Calculated electron affinity, band gap and ionisation energy for films that contain silicon

The following data cover 7 films that contain silicon. For each, the table gives the electron affinity, band gap and ionisation energy, calculated with PBEsol in SIESTA 5.4.2. All structures were first relaxed with r2SCAN. Only then were the listed properties calculated, with a different method.

| crystal | crystal structure | film | electron affinity (eV) | band gap (eV) | ionisation energy (eV) |
|---|---|---|---|---|---|
| Si2Ge3Sn(100) | Pmn2_1 | 8.1 Å, H-capped | 3.3 | 1.214 | 4.48 |
| Si3C(11-20) | P3m1 | 6.7 Å | 4.4 | 0.182 | 4.60 |
| Cu2SiTe3(100) | Imm2 | 4.2 Å | 3.8 | 0.870 | 4.66 |
| SiC(11-20) | wurtzite | 4.6 Å, H-capped | 1.9 | 3.555 | 5.47 |
| SiO2(010) | Cc | 13.1 Å | 4.8 | 1.582 | 6.38 |
| ZrSiGe2O8(010) | Cmmm | 9.6 Å | 5.1 | 1.715 | 6.78 |
| ZrSiO4(110) | I4_1/amd | 7.0 Å | 3.7 | 3.990 | 7.69 |

Among these crystals the ionisation energy is highest for ZrSiO4(110) and lowest for Si2Ge3Sn(100), with values of 7.69 eV and 4.48 eV. The band gap and the ionisation energy tend to go together here. Where the band gap is larger, the ionisation energy is mostly higher as well. Compare Si2Ge3Sn(100) with Si3C(11-20): the band gap of Si2Ge3Sn(100) is larger (1.214 eV against 0.182 eV), while its ionisation energy is lower (4.48 eV against 4.60 eV). This runs against the tendency. The 3 crystals that contain oxygen have a mean ionisation energy of 6.95 eV. For the others the mean is 4.80 eV.